## Results for crystals that contain cadmium: band gap, effective electron mass and effective hole mass

This table collects calculated band gap, effective electron mass and effective hole mass for 8 crystals that contain cadmium. The calculations used PBE+rVV10L and were carried out in VASP. Geometries come from a prior relaxation with PBEsol. Mean atomic masses are taken from the chemical formulas, not from the calculations.

<table>
<tr><th>crystal</th><th>structure</th><th>band gap (eV)</th><th>electron mass (mₑ)</th><th>mean atomic mass (u)</th><th>hole mass (mₑ)</th></tr>
<tr><td>Cd2SiGeO6</td><td>R-3</td><td>1.9</td><td>0.2</td><td>42</td><td>1.9</td></tr>
<tr><td>Mg3ZnCd4Te8</td><td>I-4m2</td><td>1.3</td><td>0.1</td><td>101</td><td>0.2</td></tr>
<tr><td>ZnCd5Se3S3</td><td>P3m1</td><td>0.6</td><td>0.1</td><td>80</td><td>0.3</td></tr>
<tr><td>BeCd5Se3S3</td><td>P3m1</td><td>0.6</td><td>0.1</td><td>75</td><td>0.3</td></tr>
<tr><td>HfCd2GeO6</td><td>R3</td><td>2.2</td><td>0.3</td><td>57</td><td>2.2</td></tr>
<tr><td>MgCd5Se3S3</td><td>P3m1</td><td>0.7</td><td>0.1</td><td>77</td><td>0.3</td></tr>
<tr><td>MgZn3Cd4Te8</td><td>I-4m2</td><td>1.0</td><td>0.1</td><td>106</td><td>0.2</td></tr>
<tr><td>BeCdSeS</td><td>R3m</td><td>1.1</td><td>0.2</td><td>58</td><td>0.3</td></tr>
</table>

Of the crystals listed, 4 contain sulfur. Their mean band gap is 0.8 eV, while the others average 1.6 eV. The effective electron mass mostly increases along with the band gap, with some exceptions. Compare Mg3ZnCd4Te8 and BeCdSeS: the band gap is 1.3 eV for Mg3ZnCd4Te8 and 1.1 eV for BeCdSeS, so Mg3ZnCd4Te8 has the larger band gap. Its effective electron mass is nevertheless smaller, at 0.1 mₑ against 0.2 mₑ.